For this exercise we take 14 crystals of three elements and tabulate their densities of states at the Fermi level, values that were calculated with TPSS using VASP. The calculations were done on structures relaxed beforehand with a separate method, PBEsol. Only the mean atomic mass does not stem from the calculations, since the formula already determines it.

| crystal | structure | DOS at the Fermi level (states/eV per atom) | mean atomic mass (u) |
|---|---|---|---|
| GaInSb2 | R3m | 0.01 | 107 |
| GaInBi2 | R3m | 0.11 | 151 |
| LuAuSn | P6_3mc | 0.15 | 164 |
| TlIr2Ge2 | P-3m1 | 0.24 | 147 |
| TlIr2Si2 | P-3m1 | 0.26 | 129 |
| TlIr2Pb2 | P-3m1 | 0.32 | 201 |
| TlIr2Sn2 | P-3m1 | 0.36 | 165 |
| ZnNiSn2 | P-3m1 | 0.38 | 90 |
| ZnNiGe2 | P-3m1 | 0.39 | 67 |
| ZnNiPb2 | P-3m1 | 0.39 | 135 |
| ZnIn2Ni | P-3m1 | 0.50 | 88 |
| ZnGa2Ni | P-3m1 | 0.51 | 66 |
| Mn2FePd | P4/mmm | 0.64 | 68 |
| Mn2FeCo | P4/mmm | 0.70 | 56 |

There is a general tendency for the mean atomic mass to be lower in crystals whose density of states at the Fermi level is higher, even if not every pair follows it. One exception is TlIr2Sn2 compared with GaInSb2. Its density of states at the Fermi level of 0.36 states/eV per atom exceeds the 0.01 states/eV per atom of GaInSb2, while its mean atomic mass of 165 u is higher than the 107 u of GaInSb2. We find another departure from the pattern in TlIr2Pb2 and GaInBi2. With 0.32 states/eV per atom, the density of states at the Fermi level of TlIr2Pb2 is higher than the 0.11 states/eV per atom of GaInBi2, and yet the mean atomic mass of TlIr2Pb2, 201 u, is higher than that of GaInBi2, 151 u.